Table of Fermi velocity, net spin moment per atom and density of states near the Fermi level for crystals of two elements

I calculated the Fermi velocity, net spin moment per atom and density of states near the Fermi level of 9 crystals of two elements with rSCAN, using Quantum ESPRESSO, and the values are collected in the table below. Before these calculations I had relaxed the crystal structures with PBEsol.

| crystal | mean Fermi velocity (×10⁵ m/s) | net moment per atom (μB) | DOS within 0.2 eV of the Fermi level (states/eV per atom) |
|---|---|---|---|
| CoO (rock salt) | 0.943 | 1.50 | 1.7 |
| MnFe3 (P4/mmm) | 2.939 | 2.18 | 0.9 |
| CoSi (CsCl type) | 3.496 | 0.44 | 0.4 |
| FeO (rock salt) | 3.560 | 2.00 | 0.5 |
| FePd (CsCl type) | 3.672 | 1.84 | 1.1 |
| MnCo (CsCl type) | 3.684 | 2.04 | 0.8 |
| MnCo (P4/mmm) | 3.707 | 2.54 | 0.8 |
| FePt (CsCl type) | 3.825 | 1.86 | 1.1 |
| Co2Ir (CdI2 type) | 3.912 | 1.48 | 1.0 |

Net spin moment per atom and density of states near the Fermi level don't seem to be connected here in any obvious way. With a net spin moment per atom of 1.50 μB, CoO is close to Co2Ir at 1.48 μB. Their densities of states near the Fermi level, though, are 1.7 states/eV per atom and 1.0 states/eV per atom. The density of states near the Fermi level ranges from 0.4 states/eV per atom for CoSi up to 1.7 states/eV per atom for CoO.